## Crystals of space group R-3c: calculated mean nearest-neighbour distance, band gap and density

We calculate the mean nearest-neighbour distance, band gap and density of 6 crystals of space group R-3c with rev-vdW-DF2 in VASP, and the table below gives the results.

| crystal | mean nearest-neighbour distance (Å) | band gap (eV) | density (g/cm³) |
|---|---|---|---|
| B2SbN3 | 1.5938 | 0.000 | 4.7 |
| ScB2N3 | 1.5574 | 0.567 | 3.0 |
| IrTe6I3 | 2.8186 | 0.716 | 6.5 |
| IrTe6Cl3 | 2.7251 | 0.925 | 6.0 |
| IrTe6Br3 | 2.7662 | 0.939 | 6.4 |
| B2O3 | 1.3749 | 4.576 | 2.3 |

The band gap ranges from 0.000 eV for B2SbN3 to 4.576 eV for B2O3. In this table, band gap and density show no clear relation.